# Table of lattice parameter a and density for crystals with the rock-salt structure

Below, the lattice parameter a and density are listed for 12 crystals with the rock-salt structure. These values were obtained from calculations with r2SCAN+SOC in VASP. The mean atomic mass in the table was not calculated but follows from the formula of each crystal.

| crystal | mean atomic mass (u) | a (Å) | density (g/cm³) |
|---|---|---|---|
| TlCl | 119.9 | 6.4194 | 6.0 |
| PbSe | 143.1 | 6.1564 | 8.1 |
| LiI | 66.9 | 6.0207 | 4.1 |
| GeTe | 100.1 | 5.9742 | 6.2 |
| SnS | 75.4 | 5.7973 | 5.1 |
| GeSe | 75.8 | 5.6183 | 5.7 |
| LiBr | 43.4 | 5.4783 | 3.5 |
| GeS | 52.3 | 5.3929 | 4.4 |
| LiCl | 21.2 | 5.1074 | 2.1 |
| HfN | 96.2 | 4.5123 | 13.9 |
| GaN | 41.9 | 4.2234 | 7.4 |
| LiF | 13.0 | 3.9884 | 2.7 |

The density and the mean atomic mass broadly rise together: the crystals with a higher density mostly have a higher mean atomic mass. Against this tendency, GaN has a higher density than SnS (7.4 g/cm³ against 5.1 g/cm³) and still a lower mean atomic mass (41.9 u against 75.4 u). The lower density of SnS compared with GaN is explained by the volume per atom, which is 24.355 Å³ for SnS and 9.416 Å³ for GaN. Since density is mean atomic mass over volume per atom, this more than makes up for the heavier atoms of SnS. Another case of this kind is given by HfN and TlCl. The density of HfN is higher, at 13.9 g/cm³ against 6.0 g/cm³, but the mean atomic mass of HfN is lower, with 96.2 u compared with 119.9 u for TlCl. The atoms of TlCl occupy more room than those of HfN (33.067 Å³ against 11.484 Å³ per atom). As density is the mean atomic mass over the volume per atom, this is why TlCl is the less dense crystal even though its atoms are heavier. When one element is exchanged for heavier members of the same group, as in LiF 2.7 g/cm³, LiCl 2.1 g/cm³, LiBr 3.5 g/cm³, LiI 4.1 g/cm³, the density does not rise or fall throughout.